Calculations with LAK in VASP have given us the band gap, density and formation energy of 8 crystals of space group R3m, which are set out in the table below. The mean atomic mass in the table is not a result of the calculations but follows directly from the formula.

```
crystal    band gap (eV)  density (g/cm³)  formation energy (eV/atom)  mean atomic mass (u)
YSc2Al2N5            0.9            4.590                     -1.5913                    30
YSc2Ga2N5            1.4            5.614                     -1.2038                    39
ScZnInO4             2.4            5.258                     -2.5600                    41
YSc2In2N5            1.8            6.180                     -1.1691                    48
ZrNbCN               0.0            7.175                     -1.1325                    53
Si4Ge7Sn3            0.0            4.529                      0.1149                    70
AlCuTe2              0.0            4.953                     -0.3399                    86
In2SbP               0.0            4.985                     -0.3281                    96
```

Among these crystals, Si4Ge7Sn3 has the highest formation energy, at 0.1149 eV/atom, while ScZnInO4 has the lowest, at -2.5600 eV/atom. As the formation energy becomes higher, the mean atomic mass generally becomes higher as well, though a few crystals may depart from this pattern. Against this trend, YSc2Al2N5 combines a higher formation energy than ScZnInO4 (-1.5913 eV/atom versus -2.5600 eV/atom) with a mean atomic mass that is lower (30 u versus 41 u). For the rest of the table the mean formation energy is -0.4214 eV/atom, whereas for the 4 crystals that contain scandium it is -1.6311 eV/atom.